Computed shear modulus, mean nearest-neighbour distance and longitudinal speed of sound across crystals of space group C2/m that contain nickel

Below you'll find shear modulus, mean nearest-neighbour distance and longitudinal speed of sound of 18 crystals of space group C2/m that contain nickel, as calculated with PET-OMat-S in UPET.

\begin{tabular}{lrrr}
\hline
crystal & shear modulus (GPa) & mean nearest-neighbour distance (Å) & longitudinal speed of sound (km/s) \\
\hline
Fe2Ni4Pt3 & 80.78 & 2.58 & 4.15 \\
MnNiSb6 & 44.71 & 2.58 & 4.15 \\
In2NiPd & 42.65 & 2.69 & 4.33 \\
Ta2NiSnO8 & 43.31 & 1.89 & 4.48 \\
NiPd & 56.96 & 2.54 & 4.94 \\
CrNiB8 & 154.75 & 1.79 & 10.14 \\
Al3Ni2Cu3 & 50.82 & 2.42 & 5.39 \\
Al2NiRh & 48.83 & 2.52 & 5.67 \\
CoNi2IrSi8 & 41.24 & 2.34 & 6.03 \\
Ni2Cu3 & 68.50 & 2.50 & 5.37 \\
In2NiCu & 36.26 & 2.63 & 4.11 \\
Fe2Co4Ni & 60.15 & 2.47 & 5.36 \\
V2NiSnO8 & 47.21 & 1.79 & 5.71 \\
CoNi2Cu & 81.91 & 2.48 & 5.71 \\
Nb2NiSnO8 & 43.81 & 1.90 & 5.22 \\
CoNi6 & 96.68 & 2.47 & 6.03 \\
FeNi4 & 92.11 & 2.48 & 5.68 \\
Co2NiPt & 95.27 & 2.52 & 4.99 \\
\hline
\end{tabular}

- Crystals with a higher longitudinal speed of sound mostly have a smaller mean nearest-neighbour distance, though not in every case.
- Al2NiRh goes against this: its longitudinal speed of sound is higher than that of Ta2NiSnO8 (5.67 km/s against 4.48 km/s), yet its mean nearest-neighbour distance is larger, 2.52 Å against 1.89 Å.
- No consistent rise or fall of mean nearest-neighbour distance appears down the group: V2NiSnO8 1.79 Å, Nb2NiSnO8 1.90 Å, Ta2NiSnO8 1.89 Å.
- With longitudinal speed of sound values of 5.67 km/s and 5.71 km/s, Al2NiRh and V2NiSnO8 are nearly matched, whereas their mean nearest-neighbour distance comes out at 2.52 Å and 1.79 Å.